Crystals that contain indium: density and mean nearest-neighbour distance

Below are the density and mean nearest-neighbour distance for 6 crystals that contain indium, calculated with r2SCAN+D4 as implemented in the unnamed code. The mean atomic mass is included for reference and follows from the formula, not from any calculation.

| crystal | structure | density (g/cm³) | mean nearest-neighbour distance (Å) | mean atomic mass (u) |
|---|---|---|---|---|
| InBi | zinc blende | 7.054 | 2.91 | 161.9 |
| InN | wurtzite | 6.917 | 2.16 | 64.4 |
| In4Bi3As | P-43m | 6.803 | 2.77 | 145.1 |
| In2BiAs | P-4m2 | 6.481 | 2.73 | 128.4 |
| In4BiAs3 | P-43m | 6.078 | 2.69 | 111.6 |
| InAs | zinc blende | 5.585 | 2.64 | 94.9 |

The mean nearest-neighbour distance is largest for InBi, at 2.91 Å, and smallest for InN, at 2.16 Å. Sorting the crystals by mean nearest-neighbour distance gives exactly the same order as sorting them by mean atomic mass, without a single exception.